# Distance to the site's neighbours and density of states near the Fermi level across titanium-doped crystals

The distance to the site's neighbours and density of states near the Fermi level of 10 titanium-doped crystals were calculated with PBEsol in the unnamed plane-wave code and are gathered in the table that follows.

```
crystal,crystal structure,defect,mean distance to neighbours (Å),DOS within 0.4 eV of the Fermi level (states/eV per atom)
AgPt3,Cu3Au type,"Ti-doped, cell of 32 atoms",2.740,0.85
MnGaCo2,Heusler,"Ti-doped, cell of 32 atoms",2.461,0.57
Hf5GaSn3,P6_3/mcm,"Ti-doped, cell of 36 atoms",2.931,0.56
Ta2Mo2CN,I-4m2,"Ti-doped, cell of 30 atoms",2.113,0.51
Cu3SbSe4,I-42m,"Ti-doped, cell of 32 atoms",2.425,0.43
Nb2GaC,P6_3/mmc,"Ti-doped, cell of 32 atoms",2.118,0.39
Zr2Hf3N5,R-3m,"Ti-doped, cell of 30 atoms",2.212,0.32
ZrTa4C5,C2/m,"Ti-doped, cell of 30 atoms",2.215,0.29
Hf2CO,R-3m,"Ti-doped, cell of 28 atoms",2.257,0.29
LuH2,fluorite,"Ti-doped, cell of 24 atoms",1.983,0.21
```

As a rule, though with exceptions, a crystal whose distance to the site's neighbours is larger also has a higher density of states near the Fermi level. Not every pair follows it, however. For Ti-doped Hf2CO the distance to the site's neighbours is 2.257 Å and for Ti-doped Ta2Mo2CN it is 2.113 Å, so Ti-doped Hf2CO has the larger distance to the site's neighbours, but its density of states near the Fermi level of 0.29 states/eV per atom is lower than the 0.51 states/eV per atom found for Ti-doped Ta2Mo2CN.

Ti-doped ZrTa4C5 is also an exception when set beside Ti-doped Nb2GaC, because its distance to the site's neighbours of 2.215 Å is larger than the 2.118 Å of Ti-doped Nb2GaC while its density of states near the Fermi level of 0.29 states/eV per atom is lower than the 0.39 states/eV per atom of Ti-doped Nb2GaC. At 2.931 Å, the distance to the site's neighbours of Ti-doped Hf5GaSn3 is the largest listed, whereas that of Ti-doped LuH2, at 1.983 Å, is the smallest. Taking only the 4 crystals that contain carbon, the distance to the site's neighbours averages 2.176 Å, whereas the others average 2.459 Å.